## Calculated density of states near the Fermi level, basal-plane Drude plasma energy and product of resistivity and mean free path for crystals that contain barium

Using VASP with PBEsol, we calculated the density of states near the Fermi level, basal-plane Drude plasma energy and product of resistivity and mean free path for 9 crystals that contain barium. The table shows what came out.

```
crystal,DOS within 0.2 eV of the Fermi level (states/eV per atom),basal-plane Drude plasma energy (eV),resistivity × mean free path (×10⁻¹⁶ Ω m²)
BaNi2As2 (I4/mmm),0.76,5.10,11.22
BaMg4 (I4/mmm),0.84,5.19,12.60
BaPd2As2 (I4/mmm),0.43,4.26,14.48
BaPtGe (P-6m2),0.85,4.70,15.91
BaIr2Bi2 (I4/mmm),0.58,3.48,17.56
BaMgSi3 (I-4m2),0.33,4.43,18.89
BaMgAl3 (I-4m2),0.36,4.21,21.75
BaIr2B2 (I4/mmm),0.25,3.58,25.14
BaRh2Ge2 (I4/mmm),0.29,2.83,27.26
```

BaMg4 has the highest basal-plane Drude plasma energy here, 5.19 eV, while BaRh2Ge2 has the lowest basal-plane Drude plasma energy, 2.83 eV. On the whole, the basal-plane Drude plasma energy goes down as the product of resistivity and mean free path goes up: where the product of resistivity and mean free path is larger, the basal-plane Drude plasma energy tends to be lower. The tendency does not hold everywhere. Compare BaMgAl3 and BaIr2Bi2: the product of resistivity and mean free path is 21.75 ×10⁻¹⁶ Ω m² for BaMgAl3 and 17.56 ×10⁻¹⁶ Ω m² for BaIr2Bi2, while the basal-plane Drude plasma energy is 4.21 eV for BaMgAl3 and 3.48 eV for BaIr2Bi2, so the basal-plane Drude plasma energy of BaMgAl3 is higher.